Listed below are 12 crystals that contain aluminium. Their band gap, density of states near the Fermi level and volume per atom were calculated in CP2K with LDA. Mean atomic mass comes from the formula alone.

| crystal | band gap (eV) | mean atomic mass (u) | DOS within 0.2 eV of the Fermi level (states/eV per atom) | volume per atom (Å³) |
|---|---|---|---|---|
| AlCuTe2 (Amm2) | 0.00 | 86 | 0.23 | 24.22 |
| AlGa2BSb4 (R3m) | 0.00 | 83 | 0.03 | 25.31 |
| Al2In2SbN3 (P3m1) | 0.00 | 56 | 0.15 | 16.01 |
| Al2CoNi (P4/mmm) | 0.00 | 43 | 0.54 | 11.06 |
| Al4SbAsN2 (P3m1) | 0.00 | 42 | 0.21 | 15.71 |
| MnAl (CsCl type) | 0.00 | 41 | 1.02 | 11.85 |
| Ti4AlGeC2 (P-6m2) | 0.00 | 39 | 0.37 | 12.96 |
| TiAl2 (I4/mmm) | 0.00 | 34 | 0.49 | 15.31 |
| Ti4AlSiC2 (P-6m2) | 0.00 | 34 | 0.37 | 12.76 |
| Al7Co (Pmmm) | 0.00 | 31 | 0.34 | 14.21 |
| TiAlN2 (P4/mmm) | 0.00 | 26 | 0.25 | 8.70 |
| TiAl3N4 (P-43m) | 0.00 | 23 | 0.47 | 10.61 |

- Volume per atom and mean atomic mass tend to rise together in this table.
- For TiAl2 the volume per atom is larger than for Al2CoNi (15.31 Å³, 11.06 Å³), but the mean atomic mass is lower (34 u, 43 u).
- Likewise, Al7Co has a larger volume per atom than MnAl (14.21 Å³ against 11.85 Å³) but a lower mean atomic mass (31 u against 41 u).
- Of all entries, AlGa2BSb4 has the largest volume per atom and TiAlN2 the smallest volume per atom, with 25.31 Å³ and 8.70 Å³.